A table of computed elastic constant C12, maximum zone-centre phonon frequency without LO shift and Poisson's ratio for crystals of space group F-43m

The table lists 7 crystals of space group F-43m with their elastic constant C12, maximum zone-centre phonon frequency without LO shift and Poisson's ratio. We calculated these values with PET-OMAD-S, using UPET. Unlike the other columns, the mean atomic mass comes from the formula.

| crystal | C12 (GPa) | max. phonon at Γ, no LO shift (cm⁻¹) | mean atomic mass (u) | Poisson's ratio |
|---|---|---|---|---|
| Li2ZnIr | 91.79 | 424.87 | 67.87 | 0.3639 |
| WTeS | 54.71 | 414.25 | 114.50 | 0.3404 |
| Li2InAu | 56.46 | 355.87 | 81.42 | 0.3526 |
| Li2AgSn | 47.50 | 336.72 | 60.12 | 0.3134 |
| Li2AgPb | 41.53 | 301.91 | 82.24 | 0.3423 |
| ScZnAlPd | 102.12 | 266.36 | 60.93 | 0.3559 |
| Na2AgSn | 30.96 | 197.00 | 68.14 | 0.3078 |

Among these crystals, the Poisson's ratio is highest for Li2ZnIr (0.3639). It is lowest for Na2AgSn (0.3078). A higher elastic constant C12 usually goes with a higher Poisson's ratio in this set. WTeS and Li2AgPb form an exception. WTeS leads in elastic constant C12, with 54.71 GPa against 41.53 GPa. Its Poisson's ratio is lower nonetheless, with 0.3404 against 0.3423. For the 3 crystals that contain silver, the Poisson's ratio averages 0.3212. For the others, it averages 0.3532.